**Results for point defects in crystals that contain germanium: distance to the site's neighbours and change in volume per atom**

I ran PBEsol calculations in GPAW 26.7.0 for 18 point defects in crystals that contain germanium, and the table gives the resulting distance to the site's neighbours and change in volume per atom.

| crystal | crystal structure | defect | mean distance to neighbours (Å) | change in volume (%) |
|---|---|---|---|---|
| GeSnSeS | R3m | 25% P | 2.74 | -3.9 |
| Ge2SnTe2Se | P3m1 | I-doped, cell of 24 atoms | 3.04 | 0.9 |
| LaRu3SiGe | P-6c2 | 16.7% As | 2.45 | 0.1 |
| Si5Ge6Sn | Pmm2 | Sb-doped, cell of 24 atoms | 2.69 | 2.0 |
| Si4Ge7Sn | P3m1 | Al-doped, cell of 36 atoms | 2.54 | 0.3 |
| Si2GeSn | P-4m2 | Ga-doped, +2% biaxial strain in the (001) plane, cell of 32 atoms | 2.44 | -0.8 |
| Si5Ge3 | P-43m | 20% Sb | 2.63 | 7.7 |
| HfGe2 | Cmcm | 5% Bi | 2.87 | 2.5 |
| SiGe2 | P3m1 | Al-doped, +4.5% biaxial strain in the (0001) plane, cell of 24 atoms | 2.50 | 0.4 |
| Si7Ge | R-3m | Al-doped, cell of 32 atoms | 2.56 | 0.8 |
| KAlGeO4 | P31c | 25% Si | 1.65 | -0.9 |
| Si9GeC2 | P3m1 | 11.1% As | 2.39 | -0.2 |
| SiGe2Sn | P3m1 | 25% Bi | 2.78 | 2.3 |
| Si2GeN4 | Pm | 12.5% S | 2.17 | 10.0 |
| Si3Ge3N8 | Pm | Ce-doped, cell of 28 atoms | 2.14 | 5.9 |
| Ge3N4 | I-43d | Hf-doped, cell of 28 atoms | 2.03 | 2.6 |
| Ge | I4_1/amd | 6.25% As, +0.5% biaxial strain in the (001) plane | 2.53 | 0.8 |
| SiGeSn2 | P3m1 | In-doped, cell of 32 atoms | 2.69 | 1.1 |

There was no clear trend between the distance to the site's neighbours and the change in volume per atom in this set. The smallest distance to the site's neighbours belonged to KAlGeO4 with 25% Si (1.65 Å) and the largest distance to the site's neighbours to I-doped Ge2SnTe2Se (3.04 Å).